Calculated with PBE in GPAW, the surface energy relative to the bulk and H2 and minimum direct gap of 10 films that contain silicon are summarized in the following table.

| crystal | crystal structure | film | surface energy against bulk and H2 (J/m²) | minimum direct gap (eV) |
|---|---|---|---|---|
| SiGe5(100) | I-4m2 | 4.0 Å, H-capped | 0.293 | 1.83 |
| SiC(110) | zinc blende | 15.5 Å, H-capped | -0.091 | 1.70 |
| SiGe2(100) | C2/m | 6.0 Å, H-capped | 0.247 | 1.51 |
| Si3Sn(100) | Pmma | 4.0 Å, H-capped | 0.152 | 1.35 |
| Si3Ge(11-20) | R3m | 7.8 Å, H-capped | 0.179 | 1.21 |
| SiGe2Sn(110) | I-42d | 8.4 Å, H-capped | 0.338 | 1.19 |
| Si2Sn(100) | I-4m2 | 6.2 Å, H-capped | 0.200 | 0.98 |
| SiGeSn2(11-20) | P3m1 | 8.6 Å, H-capped | 0.133 | 0.91 |
| Si3GeSn2(100) | Imm2 | 6.2 Å, H-capped | 0.230 | 0.90 |
| Si2Ge3Sn(010) | Imm2 | 18.4 Å, H-capped | 0.242 | 0.54 |

No clear relation between minimum direct gap and surface energy relative to the bulk and H2 is apparent in this table. Averaged over the 7 crystals that contain germanium, the surface energy relative to the bulk and H2 is 0.237 J/m². The remaining ones average 0.087 J/m².